## Point defects in crystals that contain scandium and their calculated defect formation energy and gap between filled and empty levels

We list 19 point defects in crystals that contain scandium in the table below. Each row shows the defect formation energy and gap between filled and empty levels of one crystal. These values were computed with PBEsol in GPAW 26.7.0.

```
crystal        crystal structure                                                                  defect  defect formation energy (eV)  gap between filled and empty levels (eV)
ScAl3O6                    P-3m1                                     Al-on-Sc antisite, cell of 40 atoms                         1.560                                     3.494
ScInO3                       R32                                     Sc-on-In antisite, cell of 40 atoms                        −4.979                                     3.033
ScNb2InO8                     P2               O vacancy (next to 1 In, 1 Nb and 1 Sc), cell of 23 atoms                         5.204                                     1.895
YScTa2O8                      P2                O vacancy (next to 1 Sc, 1 Ta and 1 Y), cell of 23 atoms                         6.824                                     0.748
ScGeBiTe4                      –             Te vacancy (next to 3 Ge and 3 Sc), sheet, cell of 27 atoms                         2.524                                     0.670
ScAl2GaSe6                    R3                                       Xe interstitial, cell of 41 atoms                         4.697                                     0.307
ScPtSb              half-Heusler                                            Pt vacancy, cell of 23 atoms                         2.331                                     0.233
Sc3AlN4                    Pm-3m                     N vacancy (next to 2 Al and 4 Sc), cell of 31 atoms                         3.216                                     0.000
YScN2                         Cm                        Y-on-Sc antisite (site 1 of 3), cell of 36 atoms                         0.444                                     0.000
Y3ScAl4In4N12               P3m1                               N vacancy (site 1 of 6), cell of 23 atoms                         3.884                                     0.000
ScPdSb                      Imm2  Pd vacancy, +0.75% biaxial strain in the (110) plane, cell of 23 atoms                         1.908                                     0.000
YScIn2N4                    Pmmm                                            In vacancy, cell of 31 atoms                         4.014                                     0.000
Sc2AlInN4                   P3m1                                            Al vacancy, cell of 31 atoms                         8.187                                     0.000
ScAlN2                      C2/m                     N vacancy (next to 4 Al and 2 Sc), cell of 31 atoms                         3.546                                     0.000
ScInCdO4                     R3m                                            Cd vacancy, cell of 27 atoms                         5.374                                     0.000
Y2Sc2InN5                   C2/m                      N vacancy (next to 2 Sc and 4 Y), cell of 29 atoms                         3.795                                     0.000
Y2Sc3N5                     C2/m                                       Sc interstitial, cell of 31 atoms                         5.017                                     0.000
ScSbTe2Se                      –                      Te vacancy (next to 3 Sc), sheet, cell of 34 atoms                         2.615                                     0.000
YSc3InN5                      Cm                              Sc vacancy (site 2 of 3), cell of 29 atoms                         9.495                                     0.000
```

Sorting these crystals by defect formation energy gives no clear pattern in the gap between filled and empty levels. Among these crystals, the defect formation energy is highest for the Sc vacancy in YSc3InN5 (9.495 eV). It is lowest for the Sc-on-In antisite in ScInO3 (−4.979 eV). We consider neutral defects only. Each energy assumes that atoms are exchanged with the pure elements.